### Crystals of space group P6_3/mcm: Debye temperature, mean nearest-neighbour distance and elastic constant C12

With PET-OMat-S in UPET, the Debye temperature, mean nearest-neighbour distance and elastic constant C12 were calculated for 12 crystals of space group P6_3/mcm. The table collects the results.

| crystal | elastic Debye temperature (K) | mean nearest-neighbour distance (Å) | C12 (GPa) |
|---|---|---|---|
| Nb5C6 | 622 | 2.22 | 121 |
| Mn5Ga3 | 328 | 2.50 | 100 |
| Nb5P6 | 398 | 2.52 | 79 |
| W5Ge3 | 266 | 2.59 | 198 |
| Mn5Sn3 | 255 | 2.66 | 48 |
| Hf3Ga3Mo2 | 322 | 2.71 | 134 |
| Zr5Sn3 | 299 | 2.92 | 98 |
| Zr5AuSn3 | 310 | 2.92 | 77 |
| Lu5Sn3 | 247 | 3.05 | 46 |
| Th5Sn3 | 187 | 3.22 | 74 |
| La5Pb3Br | 186 | 3.29 | 35 |
| La5Sn3 | 192 | 3.31 | 33 |

The highest elastic constant C12 in the table belongs to W5Ge3, at 198 GPa, and the lowest to La5Sn3, at 33 GPa. As a tendency, elastic constant C12 drops as mean nearest-neighbour distance grows. Entries with a larger mean nearest-neighbour distance generally show a lower elastic constant C12. For Hf3Ga3Mo2 and Nb5P6 the tendency is reversed: mean nearest-neighbour distance 2.71 Å against 2.52 Å, elastic constant C12 134 GPa against 79 GPa, so Hf3Ga3Mo2 has the larger mean nearest-neighbour distance but the higher elastic constant C12. For the crystals that contain tin, 6 in number, the mean elastic constant C12 is 63 GPa. The rest come to 111 GPa.